The mean nearest-neighbour distance and band gap of 12 crystals that contain lithium were computed at the r2SCAN level with the unnamed plane-wave code. The table below gives the results. The mean atomic mass in the table was not a calculated result but followed from the formula.

| crystal | mean nearest-neighbour distance (Å) | band gap (eV) | mean atomic mass (u) |
|---|---|---|---|
| Li3N (P6/mmm) | 2.01 | 1.48 | 9 |
| Li2TaAsO6 (R3) | 1.87 | 3.50 | 37 |
| NaLi2C3 (Imm2) | 1.78 | 3.74 | 12 |
| Li2MgSb (P4/mmm) | 3.00 | 0.00 | 40 |
| CaLiF3 (cubic perovskite) | 2.00 | 7.36 | 21 |
| Sr2LiReO6 (Fm-3m) | 2.07 | 2.13 | 46 |
| LiZr (CsCl type) | 2.91 | 0.00 | 49 |
| LiCdPt6 (P4/mmm) | 2.73 | 0.00 | 161 |
| Li2In2Ag (R3m) | 2.83 | 0.00 | 70 |
| NaLiSe2 (P3m1) | 2.66 | 0.71 | 47 |
| LiFeAsO4 (Pnma) | 1.80 | 0.74 | 29 |
| Li2Mg4CoAu (R-3m) | 2.71 | 0.00 | 46 |

- Where the band gap was larger, the mean nearest-neighbour distance was usually smaller.
- Against this, CaLiF3 had a larger band gap than LiFeAsO4 (7.36 eV and 0.74 eV), while its mean nearest-neighbour distance was larger (2.00 Å and 1.80 Å).
- The mean nearest-neighbour distance was largest for Li2MgSb, with 3.00 Å, and smallest for NaLi2C3, with 1.78 Å.